For 13 films with (11-20) faces, the surface energy and mean nearest-neighbour distance were calculated with PET-OMat-S+D3(BJ), using UPET 0.3.1, and are collected in the following table.

| crystal | crystal structure | film | surface energy (J/m²) | mean nearest-neighbour distance (Å) |
|---|---|---|---|---|
| GaInN2(11-20) | R3m | 10.2 Å | 1.60 | 1.972 |
| CdTe(11-20) | wurtzite | 11.6 Å | 0.33 | 2.800 |
| MgZn4Se4S(11-20) | R3m | 6.0 Å | 0.59 | 2.391 |
| ZnCdSe2(11-20) | R3m | 16.8 Å | 0.44 | 2.489 |
| ZnHgO2(11-20) | P3m1 | 10.0 Å | 0.55 | 1.993 |
| Na2PdC2(11-20) | P-3m1 | 4.5 Å | 0.59 | 1.891 |
| Rb2PdC2(11-20) | P-3m1 | 5.3 Å | 0.32 | 2.086 |
| Zn2SeS(11-20) | R3m | 5.9 Å | 0.62 | 2.319 |
| Ga2BAs3(11-20) | P3m1 | 3.9 Å | 0.60 | 2.212 |
| CaBe2As2(11-20) | P-3m1 | 11.4 Å | 1.00 | 2.376 |
| MgSe(11-20) | wurtzite | 10.6 Å | 0.61 | 2.529 |
| Ga2AsP(11-20) | R3m | 8.0 Å | 0.88 | 2.373 |
| Zn4SeS3(11-20) | P3m1 | 3.8 Å | 0.51 | 2.283 |

Within this table, the surface energy gives no clear indication of the mean nearest-neighbour distance. The mean nearest-neighbour distance ranges from 1.891 Å for Na2PdC2(11-20) to 2.800 Å for CdTe(11-20).